The table below lists the density and volume per atom of 12 crystals of space group Imm2, all calculated with PBE in Quantum ESPRESSO.

| crystal | density (g/cm³) | volume per atom (Å³) |
|---|---|---|
| AlGaInAs3 | 4.7 | 25.505 |
| W3Si5Ge | 10.1 | 13.960 |
| ZnCd4S5 | 4.5 | 24.835 |
| ZrHf3N4 | 12.0 | 11.835 |
| HfTi2SnO8 | 6.2 | 11.673 |
| CaZrSi2Ge2 | 4.5 | 20.320 |
| SrZrAu2Se4 | 6.6 | 28.058 |
| Hf2MoCN2 | 11.8 | 11.514 |
| TaNbN2 | 11.5 | 10.925 |
| Mg3TeSeS | 3.1 | 27.808 |
| CoNiPtSi6 | 6.3 | 14.094 |
| Ta5NbN6 | 13.0 | 11.515 |

Of the crystals in the table, Ta5NbN6 has the highest density (13.0 g/cm³) and Mg3TeSeS has the lowest density (3.1 g/cm³). Crystals whose density is higher mostly turn out to have a smaller volume per atom. SrZrAu2Se4 and CaZrSi2Ge2 are a case where the tendency fails, since SrZrAu2Se4 has the higher density (6.6 g/cm³ compared with 4.5 g/cm³) but a volume per atom that is larger (28.058 Å³ compared with 20.320 Å³). Although SrZrAu2Se4 has the larger volume per atom, it is the denser of the two because its atoms are heavier on average, at 111.1 u compared with 55.5 u for CaZrSi2Ge2. Density is the mean atomic mass divided by the volume per atom, so this fully accounts for the difference. The 4 crystals that contain nitrogen have a mean density of 12.1 g/cm³, whereas the others have a mean of 5.8 g/cm³.